Here we collect calculated values of the density, longitudinal speed of sound, lattice parameter a and minimum direct gap for 6 crystals of space group P6_3/mmc. Every value comes from PBE calculations run in Quantum ESPRESSO 7.5.

```
crystal	density (g/cm³)	longitudinal speed of sound (km/s)	a (Å)	minimum direct gap (eV)
RbF	3.048	2.999	4.804	4.868
SrGa2P2	4.193	5.306	3.943	0.336
Hf2SN2	9.581	5.325	3.604	2.022
CaGa2P2	3.742	5.802	3.870	0.688
LiAlC	2.099	8.047	3.388	1.820
ScN	3.623	8.387	3.724	1.173
```

The lattice parameter a and the longitudinal speed of sound tend to move in opposite directions: a larger lattice parameter a mostly goes with a lower longitudinal speed of sound. One case running against this is CaGa2P2, whose lattice parameter a (3.870 Å) exceeds that of Hf2SN2 (3.604 Å) while its longitudinal speed of sound (5.802 km/s) is higher than that of Hf2SN2 (5.325 km/s). For the longitudinal speed of sound, the extremes are ScN (8.387 km/s) and RbF (2.999 km/s), the former being the highest and the latter the lowest.